Calculated electron affinity, mean nearest-neighbour distance and minimum direct gap for films with (010) faces

Calculations with PBEsol in GPAW gave electron affinity, mean nearest-neighbour distance and minimum direct gap for 10 films with (010) faces, as tabulated below.

| crystal | crystal structure | film | electron affinity (eV) | mean nearest-neighbour distance (Å) | minimum direct gap (eV) |
|---|---|---|---|---|---|
| RbK5Cl6(010) | C2/m | 13.4 Å | 1.45 | 3.068 | 4.4 |
| Li2LuBiS4(010) | C2/m | 3.8 Å | 2.68 | 2.423 | 2.9 |
| Ge2SnTe3(010) | Cm | 6.4 Å | 4.17 | 2.722 | 0.5 |
| GaCuSeS(010) | Cc | 11.5 Å | 4.19 | 2.290 | 1.1 |
| Si2P2S(010) | Cmc2_1 | 9.4 Å | 4.37 | 2.170 | 1.3 |
| CuBiS2(010) | Pnma | 7.8 Å | 4.42 | 2.307 | 1.0 |
| Ga4As3P(010) | Cm | 6.0 Å | 4.91 | 2.413 | 0.5 |
| Cd2SnO4(010) | Pbam | 14.9 Å | 5.37 | 2.106 | 0.6 |
| ZrGeO4(010) | Cmmm | 13.4 Å | 6.21 | 1.932 | 1.2 |
| TiSiO4(010) | Cmmm | 15.7 Å | 6.67 | 1.824 | 0.9 |

Values of mean nearest-neighbour distance range from 1.824 Å for TiSiO4(010) to 3.068 Å for RbK5Cl6(010). The table shows a tendency for electron affinity to be smaller where mean nearest-neighbour distance is larger.

The tendency does not hold for Ga4As3P(010) and GaCuSeS(010). With mean nearest-neighbour distance values of 2.413 Å and 2.290 Å, the electron affinity of Ga4As3P(010) is larger: 4.91 eV against 4.19 eV. The mean nearest-neighbour distance of Li2LuBiS4(010) is 2.423 Å, close to 2.413 Å for Ga4As3P(010). Their electron affinity values, 2.68 eV and 4.91 eV, are clearly apart.